Below are outward shift of the neighbours, defect formation energy and density of states near the Fermi level of 9 silicon vacancies, calculated with r2SCAN using VASP.

```
crystal	crystal structure	defect	mean outward shift of neighbours (Å)	defect formation energy (eV)	DOS within 0.4 eV of the Fermi level (states/eV per atom)
Si3Sn	P-6m2	Si vacancy (next to 1 Si and 3 Sn), cell of 31 atoms	-0.27	1.391	0.2
Si2GeSnC2	P3m1	Si vacancy (4-fold site), cell of 23 atoms	0.01	1.396	0.2
PdPtSi	I-4m2	Si vacancy, cell of 23 atoms	-0.03	1.994	0.3
ZrHfTi2Si8	Pm	Si vacancy (site 8 of 8), cell of 23 atoms	0.01	1.460	0.3
TaW2MoSi8	P2/m	Si vacancy (next to 1 Mo, 5 Si, 2 Ta and 2 W), cell of 23 atoms	0.02	2.878	0.3
W2MoSi6	Fmmm	Si vacancy (next to 1 Mo, 5 Si and 4 W), cell of 26 atoms	0.00	2.848	0.3
W3MoSi6Ge2	Pm	Si vacancy (next to 4 Ge, 1 Mo, 1 Si and 4 W), cell of 23 atoms	-0.03	2.222	0.4
HfTiNb2Si4	R3m	Si vacancy (next to 3 Hf and 3 Ti), cell of 31 atoms	0.04	1.919	0.6
TiCoSi	P-62m	Si vacancy (next to 3 Co and 6 Ti), cell of 26 atoms	-0.11	3.512	0.6
```

I see no consistent link between the outward shift of the neighbours and the density of states near the Fermi level in these data. At 0.04 Å, the outward shift of the neighbours of the Si vacancy in HfTiNb2Si4 is the largest here. The outward shift of the neighbours of the Si vacancy in Si3Sn, −0.27 Å, is the smallest.

These are neutral defects. Atoms added or removed are taken from or put into the pure elements.